This table holds ionisation energy, electron affinity and minimum direct gap of 10 films with (100) faces, each computed with LDA using SIESTA. Before these runs, all structures were relaxed using PBEsol.

```json
[
  {"crystal": "WO3(100)", "crystal structure": "P4/ncc", "film": "5.3 Å", "ionisation energy (eV)": 8.5, "electron affinity (eV)": 5.9, "minimum direct gap (eV)": 2.656},
  {"crystal": "Cd3Hg2Se5(100)", "crystal structure": "I-4m2", "film": "6.5 Å", "ionisation energy (eV)": 5.7, "electron affinity (eV)": 4.5, "minimum direct gap (eV)": 1.197},
  {"crystal": "Ga4InAs5(100)", "crystal structure": "I-4", "film": "9.1 Å", "ionisation energy (eV)": 5.1, "electron affinity (eV)": 4.2, "minimum direct gap (eV)": 0.913},
  {"crystal": "LiGaS2(100)", "crystal structure": "Pmn2_1", "film": "17.1 Å", "ionisation energy (eV)": 6.0, "electron affinity (eV)": 4.0, "minimum direct gap (eV)": 2.154},
  {"crystal": "SiGe3(100)", "crystal structure": "P-4m2", "film": "9.9 Å, H-capped", "ionisation energy (eV)": 4.5, "electron affinity (eV)": 3.5, "minimum direct gap (eV)": 1.002},
  {"crystal": "Si2CN4(100)", "crystal structure": "Aea2", "film": "5.5 Å", "ionisation energy (eV)": 6.7, "electron affinity (eV)": 3.2, "minimum direct gap (eV)": 3.530},
  {"crystal": "SiO2(100)", "crystal structure": "Pna2_1", "film": "5.1 Å", "ionisation energy (eV)": 8.7, "electron affinity (eV)": 2.9, "minimum direct gap (eV)": 5.833},
  {"crystal": "ZrO2(100)", "crystal structure": "P4_2/nmc", "film": "7.2 Å", "ionisation energy (eV)": 6.1, "electron affinity (eV)": 2.8, "minimum direct gap (eV)": 3.401},
  {"crystal": "YScO3(100)", "crystal structure": "C2/m", "film": "17.5 Å", "ionisation energy (eV)": 6.1, "electron affinity (eV)": 2.5, "minimum direct gap (eV)": 3.658},
  {"crystal": "CsHF2(100)", "crystal structure": "I4/mcm", "film": "9.2 Å", "ionisation energy (eV)": 7.5, "electron affinity (eV)": 1.0, "minimum direct gap (eV)": 6.521}
]
```

WO3(100) has the largest electron affinity (5.9 eV), CsHF2(100) the smallest (1.0 eV). The electron affinity tends to fall as the minimum direct gap rises, with some exceptions. Not every pair follows this. For WO3(100) the minimum direct gap is 2.656 eV, for SiGe3(100) it is 1.002 eV, yet the electron affinity of WO3(100), at 5.9 eV, is larger than the 3.5 eV of SiGe3(100).